The table below lists the band gap, effective electron mass and formation energy of 12 crystals of space group P1, all calculated with PBE in GPAW 26.7.0.

```
crystal          band gap (eV)  electron mass (mₑ)  formation energy (eV/atom)
LaYTa2O8                   3.0                 1.2                     −3.1260
AlInP6O18                  4.7                 0.8                     −2.1169
RbKIn2B2P4H2O18            4.1                 0.6                     −2.0592
Al3In5O12                  1.7                 0.2                     −1.9937
SiGeSnO6                   2.9                 0.5                     −1.8586
CdSiGeSnO7                 2.1                 0.3                     −1.8114
CsRbSn4Br5Cl5              2.9                 0.6                     −1.2401
Na3AgGe2S6                 1.5                 0.3                     −0.6842
Al3Ga5Te2Se2S4             1.2                 0.6                     −0.5510
Ga4Ag4TeSeS6               0.7                 0.1                     −0.4647
NaAg3Ge2S6                 0.8                 0.2                     −0.3814
Al6GaInB4As12              0.5                 0.1                     −0.1216
```

On the whole, the band gap is smaller where the formation energy is higher. This is a tendency, not a strict law. CsRbSn4Br5Cl5 is an exception: its formation energy is higher than that of Al3In5O12 (−1.2401 eV/atom against −1.9937 eV/atom), yet its band gap is larger, 2.9 eV against 1.7 eV. The formation energy spans a range from −3.1260 eV/atom for LaYTa2O8 up to −0.1216 eV/atom for Al6GaInB4As12. Averaged over the 6 crystals that contain oxygen, the formation energy comes to −2.1610 eV/atom, compared with −0.5738 eV/atom for the rest.